Using LAMMPS 22 Jul 2025 with EAM, we calculated the elastic constant C33, elastic constant C44 and transverse speed of sound of 10 crystals of two elements. Here are the numbers.

| crystal | structure | C33 (GPa) | C44 (GPa) | transverse speed of sound (km/s) |
|---|---|---|---|---|
| W3Mo4 | R3m | 471.6 | 142 | 3.132 |
| TaW6 | R-3 | 494.4 | 138 | 2.745 |
| Al7Ag | R-3m | 123.7 | 25 | 2.708 |
| TaW3 | R-3m | 470.9 | 126 | 2.650 |
| CoCu5 | P4/mmm | 161.0 | 79 | 2.413 |
| FePd3 | P4/mmm | 209.2 | 80 | 2.205 |
| Fe5Cu3 | I4/mmm | 140.0 | 73 | 1.995 |
| NiAg3 | P-6m2 | 169.2 | 28 | 1.862 |
| Pd2Pt7 | P-31m | 379.2 | 57 | 1.811 |
| Ta7Ni6 | R-3m | 245.5 | 22 | 1.676 |

Looking at the elastic constant C44, W3Mo4 comes out on top with 142 GPa, and Ta7Ni6 comes last with 22 GPa. As a rule of thumb for this table, the higher the transverse speed of sound, the higher the elastic constant C44, although the trend is not strict. One exception is Al7Ag compared with FePd3: Al7Ag has the higher transverse speed of sound of the two (2.708 km/s against 2.205 km/s), yet its elastic constant C44 is lower (25 GPa against 80 GPa).